## Calculated volume per atom, elastic constant C11, minimum optical phonon frequency and elastic constant C13 of crystals that contain sulfur

Calculations with MACE-MPA-0 in MACE yield the volume per atom, elastic constant C11, minimum optical phonon frequency and elastic constant C13 of the 8 crystals that contain sulfur in the table.

```
crystal	volume per atom (Å³)	C11 (GPa)	min. optical phonon at Γ (cm⁻¹)	C13 (GPa)
HfSnS4 (I-4)	32.16	14	59	6.40
Li4CS6O (P31m)	16.75	83	77	13.69
BePbS2 (R3m)	22.48	83	51	18.78
Mg3Cd2Se2S3 (R3m)	26.03	73	32	31.57
Zn6TeSe4S (P3m1)	24.12	88	28	31.90
MgZn4SeS4 (R3m)	21.54	103	43	37.06
CaRhSO2 (P4/mmm)	15.72	227	-287	39.67
Mg2AlCuS4 (I-42m)	20.93	79	82	53.80
```

The elastic constant C11 and the volume per atom tend to move in opposite directions across the table. The tendency does not hold for Zn6TeSe4S and Mg2AlCuS4: the elastic constant C11 of Zn6TeSe4S is higher (88 GPa against 79 GPa), but its volume per atom, 24.12 Å³, is larger than that of Mg2AlCuS4, 20.93 Å³. In the table, the highest elastic constant C11 belongs to CaRhSO2 (227 GPa) and the lowest elastic constant C11 to HfSnS4 (14 GPa).

The table reports imaginary frequencies with a negative sign. Any such mode means that the structure, as given, is not stable.